**Crystals of two elements: band gap and effective electron mass**

Using VASP 6.6.1 and the HLE17 method, we computed the band gap and effective electron mass for 8 crystals of two elements, and the table gathers them in one place. These calculations start from structures that had already been relaxed, using HSE06 rather than the method applied here.

\begin{tabular}{lrr}
\hline
crystal & band gap (eV) & electron mass (mₑ) \\
\hline
ZrO2 (P2\_1/c) & 4.026 & 1.8 \\
PbTe (rock salt) & 1.411 & 0.2 \\
BeTe (zinc blende) & 3.161 & 0.4 \\
Ta2O5 (C2/m) & 3.315 & 0.8 \\
ZnTe (P6\_422) & 0.880 & 0.1 \\
CaO (rock salt) & 4.509 & 0.7 \\
PbSe (rock salt) & 1.170 & 0.2 \\
AlN (wurtzite) & 4.876 & 0.3 \\
\hline
\end{tabular}

As a rule of thumb, the effective electron mass follows the band gap here. A crystal whose band gap is larger mostly has an effective electron mass that is larger. One exception is AlN. Its band gap of 4.876 eV is larger than the 3.315 eV of Ta2O5, but its effective electron mass, at 0.3 mₑ, is smaller than that of Ta2O5, at 0.8 mₑ.